Calculated values only: density and lattice parameter a of 9 crystals with the zinc-blende structure, obtained with VASP at the optB88-vdW level.

```
crystal  density (g/cm³)  a (Å)
GaF                3.314  5.623
GaP                4.023  5.498
BeTe               4.977  5.671
BAs                5.070  4.825
GaAs               5.076  5.742
GaSb               5.328  6.203
HgS                7.186  5.991
HgTe               7.457  6.637
HgSe               7.585  6.256
```

A higher density tends to come with a larger lattice parameter a in this set. BAs and GaF go against this: BAs has the higher density (5.070 g/cm³ against 3.314 g/cm³), yet its lattice parameter a is smaller, 4.825 Å against 5.623 Å. At 6.637 Å, the lattice parameter a of HgTe is the largest in the set, while BAs sits at the bottom with 4.825 Å.